**Worked example: formation energy, mean nearest-neighbour distance and density of crystals that contain iodine**

The values in the table are not measured but calculated: formation energy, mean nearest-neighbour distance and density for 12 crystals that contain iodine, obtained with r2SCAN in VASP.

```
crystal,structure,formation energy (eV/atom),mean nearest-neighbour distance (Å),density (g/cm³)
Rb2Au2I5Cl,Cm,-0.98,2.77,5.147
CsAg2IBrCl,Amm2,-1.05,2.83,4.503
Bi2SeSI2,Pmc2_1,-0.56,2.84,6.361
TlGeI3,R3m,-0.59,2.89,5.005
Ca4CI4,I4/mmm,-1.19,2.95,4.205
Cs2ZrI3Br3,R3m,-1.84,3.03,4.290
Cs2LuAuI6,P4/mmm,-1.43,3.14,5.183
Cs2TlAuI6,P4/mmm,-1.03,3.17,5.417
Pb2SbI,P3m1,-0.35,3.17,6.682
KSnI3,cubic perovskite,-1.06,3.37,3.722
CsPbI3,cubic perovskite,-1.31,3.44,4.676
TlI,CsCl type,-0.85,3.68,7.196
```

On the whole, a higher density goes with a higher formation energy in this table. Check Cs2LuAuI6 and CsAg2IBrCl for yourself. Cs2LuAuI6 has the higher density (5.183 g/cm³, against 4.503 g/cm³ for CsAg2IBrCl), yet its formation energy (-1.43 eV/atom) is lower than that of CsAg2IBrCl (-1.05 eV/atom).

Of the crystals in the table, 5 contain caesium. Their mean formation energy is -1.33 eV/atom, compared with -0.80 eV/atom for all the others. The highest formation energy in the table is that of Pb2SbI, at -0.35 eV/atom. At the other end stands Cs2ZrI3Br3, with -1.84 eV/atom.